The table lists the elastic constant C12, lattice parameter a and Poisson's ratio of 8 crystals with the rock-salt structure that contain nitrogen, calculated with PET-OMAD-S in UPET 0.3.1. The mean atomic mass listed in the table follows from the formula of each crystal rather than from the computed results.

| crystal | C12 (GPa) | mean atomic mass (u) | a (Å) | Poisson's ratio |
|---|---|---|---|---|
| TaN | 195.79 | 97.48 | 4.374 | 0.32 |
| NbN | 181.48 | 53.46 | 4.379 | 0.29 |
| HfN | 104.29 | 96.25 | 4.497 | 0.25 |
| LaN | 136.29 | 76.46 | 5.286 | 0.36 |
| BN | 266.87 | 12.41 | 3.483 | 0.13 |
| GaN | 187.49 | 41.87 | 4.222 | 0.24 |
| VN | 168.47 | 32.47 | 4.071 | 0.29 |
| AlN | 158.48 | 20.49 | 4.047 | 0.16 |

Of all entries, LaN has the highest Poisson's ratio, at 0.36, and BN the lowest, at 0.13. The lattice parameter a and the Poisson's ratio largely increase together: the higher the Poisson's ratio, the larger the lattice parameter a in most cases. Against this tendency, the lattice parameter a of TaN (4.374 Å) is smaller than that of HfN (4.497 Å), even though the Poisson's ratio of TaN (0.32) is higher than that of HfN (0.25).